## Point defects in crystals that contain zinc: distance to the site's neighbours and change in volume per atom

We take 10 point defects in crystals that contain zinc and compare their distance to the site's neighbours and change in volume per atom, calculated with PET-OMat-S+D3(BJ) using UPET 0.3.1.

| crystal | crystal structure | defect | mean distance to neighbours (Å) | change in volume (%) |
|---|---|---|---|---|
| ZnSiO3 | R-3 | 25% Sn | 2.0381 | 6.99 |
| ZnIn2S4 | I-4 | 25% Sn | 2.5774 | 1.96 |
| Zn2In2S5 | R3m | Br-doped, cell of 36 atoms | 2.4305 | 1.45 |
| Zn5CdSe3S3 | P3m1 | P-doped, cell of 36 atoms | 2.2936 | 0.32 |
| ZnCd3S4 | P3m1 | 6.25% P, −2.4% biaxial strain in the (0001) plane | 2.4091 | 0.23 |
| ZnSnP2 | I-42d | In-doped, cell of 32 atoms | 2.5250 | 0.04 |
| MgZn4CdO6 | Cm | N-doped, cell of 24 atoms | 1.9982 | -0.04 |
| ZnCdO2 | P3m1 | Cu-doped, −2.4% biaxial strain in the (0001) plane, cell of 36 atoms | 1.9852 | -0.14 |
| ZnO | wurtzite | 12.5% N | 1.9440 | -0.31 |
| ZnCoO3 | R-3 | Ni-doped, cell of 40 atoms | 2.0026 | -0.46 |

Crystals with a larger change in volume per atom tend to have a larger distance to the site's neighbours as well, though not in every case. The trend fails for ZnSiO3 with 25% Sn and In-doped ZnSnP2. ZnSiO3 with 25% Sn leads in change in volume per atom, 6.99 % to 0.04 %, and yet its distance to the site's neighbours of 2.0381 Å is smaller than the 2.5250 Å of In-doped ZnSnP2. A further case that does not fit is Cu-doped ZnCdO2 against Ni-doped ZnCoO3. Here Cu-doped ZnCdO2 has the larger change in volume per atom, -0.14 % to -0.46 %, but its distance to the site's neighbours is smaller, 1.9852 Å to 2.0026 Å. ZnIn2S4 with 25% Sn has the largest distance to the site's neighbours in the table, 2.5774 Å, while ZnO with 12.5% N has the smallest, 1.9440 Å.